Maximum shift of a host atom and density of states near the Fermi level in point defects in crystals that contain lanthanum

Calculations with r2SCAN in VASP gave the maximum shift of a host atom and density of states near the Fermi level of 20 point defects in crystals that contain lanthanum. The table shows the results.

\begin{tabular}{lrrrr}
\hline
crystal & crystal structure & defect & max. shift of a host atom (Å) & DOS within 0.4 eV of the Fermi level (states/eV per atom) \\
\hline
CaLaCd2 & Heusler & La-on-Cd antisite, cell of 32 atoms & 0.20 & 0.75 \\
LaIrSi3 & I4mm & La vacancy, cell of 24 atoms & 0.14 & 0.32 \\
La3Al11 & Immm & Al vacancy (10-fold site), cell of 27 atoms & 0.15 & 0.34 \\
LaCo2B2 & I4/mmm & Co vacancy, cell of 24 atoms & 0.24 & 0.49 \\
LaRhSi3 & I4mm & Rh-on-Si antisite (5-fold site), cell of 25 atoms & 0.08 & 0.32 \\
LaInO & P4/nmm & In-on-La antisite, cell of 24 atoms & 0.57 & 0.36 \\
LaAgSb2 & P4/nmm & La vacancy, cell of 31 atoms & 0.04 & 0.44 \\
NaLaNi4Si2 & P-6m2 & Na interstitial, cell of 33 atoms & 0.44 & 0.59 \\
LaRh3B2 & P6/mmm & Rh vacancy, cell of 35 atoms & 0.10 & 0.44 \\
La3InN & Pm-3m & N vacancy, cell of 39 atoms & 0.12 & 0.59 \\
LaAl3Pd2 & P6/mmm & Pd-on-Al antisite, cell of 36 atoms & 0.13 & 0.49 \\
LaCu5 & P6/mmm & Cu interstitial, cell of 37 atoms & 0.92 & 0.53 \\
La2MnSb4 & P-4m2 & La interstitial, cell of 29 atoms & 0.28 & 0.30 \\
Ca3LaSi8 & P-4m2 & O interstitial, cell of 25 atoms & 0.36 & 0.27 \\
LaB6 & Pm-3m & B interstitial, cell of 29 atoms & 0.76 & 0.13 \\
La3In & Cu3Au type & La vacancy, cell of 31 atoms & 0.30 & 1.18 \\
LaC2 & I4/mmm & La vacancy, cell of 23 atoms & 0.10 & 0.26 \\
LaH2 & fluorite & H interstitial, cell of 49 atoms & 0.05 & 0.28 \\
LaFeSi & P4/nmm & Fe interstitial, cell of 25 atoms & 0.29 & 0.78 \\
LaTlHg2 & Heusler & Tl-on-La antisite, cell of 32 atoms & 0.08 & 0.42 \\
\hline
\end{tabular}

The maximum shift of a host atom and the density of states near the Fermi level show no clear relation in this table. Of all crystals here, the Cu interstitial in LaCu5 has the largest maximum shift of a host atom, with 0.92 Å. At the other end is the La vacancy in LaAgSb2, with 0.04 Å.